## A table of effective electron mass, formation energy and band gap for crystals of space group Pm

All values in the table are calculated results: the effective electron mass, formation energy and band gap of 7 crystals of space group Pm, obtained with PBE in VASP.

| crystal | electron mass (mₑ) | formation energy (eV/atom) | band gap (eV) |
|---|---|---|---|
| Al2GaTe2S2 | 0.696 | -0.48 | 0.43 |
| Zn5Ge3O8 | 0.605 | -1.23 | 1.55 |
| Ga2In2SeS3 | 0.485 | -0.51 | 1.62 |
| Ga4Te2SeS | 0.324 | -0.38 | 0.80 |
| Sb2As2Te5Se | 0.250 | -0.06 | 0.35 |
| SiGe3SnPbN8 | 0.219 | 0.14 | 0.61 |
| Mg3Zn5Te8 | 0.129 | -0.57 | 1.42 |

Looking at the band gap, the two ends are Ga2In2SeS3 (1.62 eV) and Sb2As2Te5Se (0.35 eV). In general, the band gap goes down as the formation energy goes up, although not in every case. One case that goes against this is Ga2In2SeS3 compared with Zn5Ge3O8. With a formation energy of -0.51 eV/atom against -1.23 eV/atom, Ga2In2SeS3 has the higher formation energy, but its band gap of 1.62 eV is larger than the 1.55 eV of Zn5Ge3O8. On average, the band gap is 0.75 eV for the 4 crystals that contain tellurium and 1.26 eV for the rest. It is worth remembering that some of these crystals exist only on paper, and calculations of this kind do not show which ones can be made.